Below: minimum direct gap and mean nearest-neighbour distance for 8 crystals of space group P3m1, as calculated with r2SCAN in VASP 6.6.1. The mean atomic mass was added from the formula and did not come from the calculations.

```
crystal	mean atomic mass (u)	minimum direct gap (eV)	mean nearest-neighbour distance (Å)
HgPb2Te2S	150	0.812	2.86
Cd3HgTe4	131	0.557	2.84
Cd4Hg2Se5S	106	0.262	2.63
Al5In3Sb8	91	0.674	2.71
MgCd2Se3	81	1.522	2.61
Mg2Zn3HgS6	53	1.478	2.38
Sc3GaIn4N8	48	1.165	2.09
Mg7CdO8	26	1.667	1.98
```

A larger mean nearest-neighbour distance tended to go with a higher mean atomic mass in this table. Al5In3Sb8 and Cd4Hg2Se5S were one exception. Although Al5In3Sb8 had the larger mean nearest-neighbour distance (2.71 Å, against 2.63 Å for Cd4Hg2Se5S), its mean atomic mass of 91 u was lower than the 106 u of Cd4Hg2Se5S. Of the crystals in the table, HgPb2Te2S had the largest mean nearest-neighbour distance (2.86 Å) and Mg7CdO8 the smallest mean nearest-neighbour distance (1.98 Å).